All values in this table were calculated with MEAM, using LAMMPS. It covers the longitudinal speed of sound, minimum optical phonon frequency and elastic constant C13 of 8 crystals of space group P-3m1.

| crystal | longitudinal speed of sound (km/s) | min. optical phonon at Γ (cm⁻¹) | C13 (GPa) |
|---|---|---|---|
| Fe3Co2Ni | 5.9 | 149.9 | 107.95 |
| MnFe2Ni9 | 5.8 | 132.5 | 113.07 |
| NiPd | 5.1 | 67.5 | 116.97 |
| Ni2Pd | 5.3 | 105.8 | 118.18 |
| CoCu | 5.5 | 88.8 | 119.77 |
| CoCu2 | 5.3 | 107.0 | 121.88 |
| Co2Cu | 5.7 | 110.3 | 137.38 |
| NiPd5 | 4.8 | 48.8 | 139.94 |

Fe3Co2Ni came out with the highest minimum optical phonon frequency, 149.9 cm⁻¹. At the other end, NiPd5 gave 48.8 cm⁻¹. A higher minimum optical phonon frequency mostly went together with a higher longitudinal speed of sound. Against the tendency, CoCu2 shows a higher minimum optical phonon frequency than CoCu (107.0 cm⁻¹ vs. 88.8 cm⁻¹), while its longitudinal speed of sound is lower (5.3 km/s vs. 5.5 km/s). Averaged over the 3 crystals that contain palladium, the minimum optical phonon frequency was 74.0 cm⁻¹. For the rest it was 117.7 cm⁻¹.